The table below covers 11 crystals that contain gallium. Its columns give the effective hole mass and minimum direct gap. None of these values was measured. They come from LDA calculations in CP2K. The crystal structures were relaxed beforehand with a different method, PBE. Mean atomic mass comes straight from the chemical formula, not from the calculations.

```
crystal     structure  hole mass (mₑ)  mean atomic mass (u)  minimum direct gap (eV)
Ga2Se3             Cc           0.266                    75                    0.758
Ga3InN4            Cm           0.281                    48                    0.819
Al4GaAsP4          Cm           0.282                    38                    1.719
Al3GaIn4N8         Cm           0.381                    45                    0.730
GaInTeSe           C2           0.438                    98                    0.369
YGa2N3          P-3m1           0.666                    45                    1.164
VGaC2            P3m1           0.735                    36                    1.187
ScGaO3            R-3           1.542                    33                    4.136
AlGaO3            R-3           1.587                    29                    3.759
ScGa2InO6       P-3m1           2.109                    40                    1.971
ScAlGa2O6          R3           2.159                    31                    3.771
```

The largest effective hole mass belongs to ScAlGa2O6 (2.159 mₑ). The smallest effective hole mass belongs to Ga2Se3 (0.266 mₑ). Crystals with a higher mean atomic mass tend to have a smaller effective hole mass. The tendency does not always hold. For YGa2N3 the mean atomic mass is 45 u, for Al4GaAsP4 it is 38 u. The effective hole mass of YGa2N3 is 0.666 mₑ, which is larger than the 0.282 mₑ of Al4GaAsP4. The same happens with GaInTeSe and Ga3InN4. GaInTeSe has a higher mean atomic mass than Ga3InN4 (98 u vs. 48 u). But the effective hole mass of GaInTeSe is larger: 0.438 mₑ vs. 0.281 mₑ. The mean effective hole mass is 1.849 mₑ for the 4 crystals that contain oxygen. It is 0.436 mₑ for all the others.